The effective electron mass and minimum direct gap below are computed values. We got them with mBJ in VASP, for 17 crystals that contain potassium. We didn't relax the structures in this step. They'd been relaxed with PBE before. The mean atomic mass isn't a calculated result. It follows straight from the formula.

| crystal | structure | mean atomic mass (u) | electron mass (mₑ) | minimum direct gap (eV) |
|---|---|---|---|---|
| KNbSe3 | R3m | 73.8 | 0.43 | 0.9 |
| Cs3KAg2Bi2 | Pm | 133.9 | 0.26 | 1.4 |
| KNbS3 | R3m | 45.6 | 0.48 | 1.7 |
| K2LiSb | Cmcm | 51.7 | 0.27 | 2.0 |
| K2AgSb | Cmcm | 77.0 | 0.52 | 2.1 |
| KNaNbSbO6 | F-43m | 37.3 | 0.34 | 3.1 |
| K2MgPbO4 | F-43m | 46.7 | 0.58 | 3.1 |
| KLaTi2O6 | Amm2 | 37.0 | 1.31 | 3.4 |
| KCa4AsO3 | P-6m2 | 35.8 | 0.72 | 3.4 |
| KLiNb2O6 | R3 | 32.8 | 1.07 | 3.4 |
| KLiTa2O6 | R3 | 50.4 | 0.80 | 4.0 |
| K2MgSnO4 | F-43m | 35.7 | 0.57 | 4.3 |
| KSbO3 | R-3 | 41.8 | 0.67 | 4.5 |
| K2GeO3 | C2/c | 33.1 | 0.78 | 4.7 |
| K2SiO3 | C2/c | 25.7 | 0.72 | 5.3 |
| CsKF2 | R-3m | 52.5 | 0.84 | 8.0 |
| Cs2KInF6 | Fm-3m | 53.4 | 0.86 | 8.3 |

Which crystal has the largest effective electron mass? That's KLaTi2O6, at 1.31 mₑ. The smallest belongs to Cs3KAg2Bi2, at 0.26 mₑ. Put the effective electron mass next to the minimum direct gap. Mostly, when one goes up, so does the other.

But look at KLaTi2O6 and K2SiO3. KLaTi2O6 has the larger effective electron mass, 1.31 mₑ against 0.72 mₑ. Yet its minimum direct gap is smaller: 3.4 eV against 5.3 eV. Average the effective electron mass over the 4 crystals that contain antimony. You get 0.45 mₑ. Over the rest, 0.72 mₑ.